Density of states near the Fermi level, density and mean nearest-neighbour distance of crystals of three elements

Data: density of states near the Fermi level, density and mean nearest-neighbour distance of 10 crystals of three elements, each value calculated in VASP 6.6.1 with LDA.

```
crystal	DOS within 0.2 eV of the Fermi level (states/eV per atom)	density (g/cm³)	mean nearest-neighbour distance (Å)
Ru2BC (R-3m)	0.40	9.6	2.1408
RuBiO3 (cubic perovskite)	0.81	10.0	2.1100
Al3NiPd (P3m1)	0.24	5.7	2.4552
Ni3PdSi4 (Pm)	0.28	6.7	2.2822
WPI (P-6m2)	0.55	9.8	2.5985
Si2GeSn (Pmma)	0.12	4.4	2.4375
NiAu2Sn (F-43m)	0.51	14.7	2.7566
Ga3CoAu (P3m1)	0.26	10.4	2.4423
Mn3Fe3Pb2 (P-6m2)	0.81	11.4	2.4615
TaAl6W (P4/mmm)	0.46	7.3	2.6829
```

The density ranges from 4.4 g/cm³ for Si2GeSn to 14.7 g/cm³ for NiAu2Sn. A higher density generally goes with a higher density of states near the Fermi level. Compare Ga3CoAu with TaAl6W: the density is 10.4 g/cm³ and 7.3 g/cm³, so Ga3CoAu has the higher density. The density of states near the Fermi level of Ga3CoAu (0.26 states/eV per atom) is nevertheless lower than that of TaAl6W (0.46 states/eV per atom).